# Table of work function, density of states near the Fermi level and mean nearest-neighbour distance for single layers

Below are calculated work function, density of states near the Fermi level and mean nearest-neighbour distance for 8 single layers. The values come from r2SCAN calculations run in GPAW 26.7.0.

| crystal | work function (eV) | DOS within 0.2 eV of the Fermi level (states/eV per atom) | mean nearest-neighbour distance (Å) |
|---|---|---|---|
| FeCl2 | 5.36 | 0.73 | 2.46 |
| NbO2 | 7.14 | 0.71 | 2.07 |
| CoSe2 | 5.73 | 0.68 | 2.36 |
| HfTaTe2S2 | 4.68 | 0.46 | 2.60 |
| Ti2PTe2 | 5.02 | 0.40 | 2.60 |
| ReWTe4 | 4.54 | 0.31 | 2.69 |
| Ti2Se3S | 5.47 | 0.20 | 2.51 |
| ReSnS4 | 5.66 | 0.14 | 2.43 |

Across the table, the work function largely falls as the mean nearest-neighbour distance rises. Compare Ti2Se3S and FeCl2: mean nearest-neighbour distance 2.51 Å and 2.46 Å, work function 5.47 eV and 5.36 eV. Despite the larger mean nearest-neighbour distance, Ti2Se3S has the larger work function.

Crystals that contain tellurium, 3 in total, average 4.75 eV in work function. The remaining crystals average 5.87 eV. In the table, ReWTe4 has the smallest work function, 4.54 eV, and NbO2 the largest, 7.14 eV.